Calculations with PBEsol in GPAW 26.7.0 provided the minimum direct gap and ionisation energy of 8 sheets that contain antimony, which are presented in the following table.

| crystal | minimum direct gap (eV) | ionisation energy (eV) |
|---|---|---|
| SbI3 | 2.34 | 6.098 |
| LiSbBr4 | 2.20 | 6.565 |
| YSbS3 | 1.82 | 6.194 |
| Y2Sb4Te9 | 0.99 | 5.188 |
| In2SbAsTe3Se3 | 0.74 | 5.279 |
| KSbTeSe | 0.60 | 5.119 |
| In2Sb2Te3S3 | 0.40 | 4.965 |
| Sb2As2Te3S3 | 0.29 | 4.799 |

For most pairs of crystals in the table, the one with the higher ionisation energy also has the larger minimum direct gap. One departure from the trend concerns LiSbBr4 and SbI3. With 6.565 eV against 6.098 eV, LiSbBr4 has the higher ionisation energy, but its minimum direct gap (2.20 eV) is smaller than that of SbI3 (2.34 eV). The mean minimum direct gap is 0.60 eV for the 5 entries that contain tellurium and 2.12 eV for all other entries.